Listed below are 6 sheets that contain selenium with their effective hole mass, effective electron mass and minimum direct gap, as computed with LDA in GPAW 26.7.0 with local orbitals. Before these calculations, the structures had been relaxed with rev-vdW-DF2.

```
crystal,form,hole mass (mₑ),electron mass (mₑ),minimum direct gap (eV)
Pb2TeSe,single layer,0.1,0.146,0.915
ScGe2SbSe5,single layer,0.3,0.786,0.762
Ge5Sn3Se5S3,2 layers,0.3,0.238,0.780
Ge4TeSeS2,single layer,0.4,0.207,1.125
MoTeSe,single layer,0.8,0.634,1.296
Ge3SnSe4,single layer,0.2,0.185,1.111
```

ScGe2SbSe5 has the largest effective electron mass in the table, 0.786 mₑ. The smallest value, 0.146 mₑ, belongs to Pb2TeSe. Where the effective electron mass is larger, the effective hole mass is mostly larger too. ScGe2SbSe5 departs from this tendency: its effective electron mass is larger than that of Ge4TeSeS2 (0.786 mₑ against 0.207 mₑ), yet its effective hole mass is smaller (0.3 mₑ against 0.4 mₑ).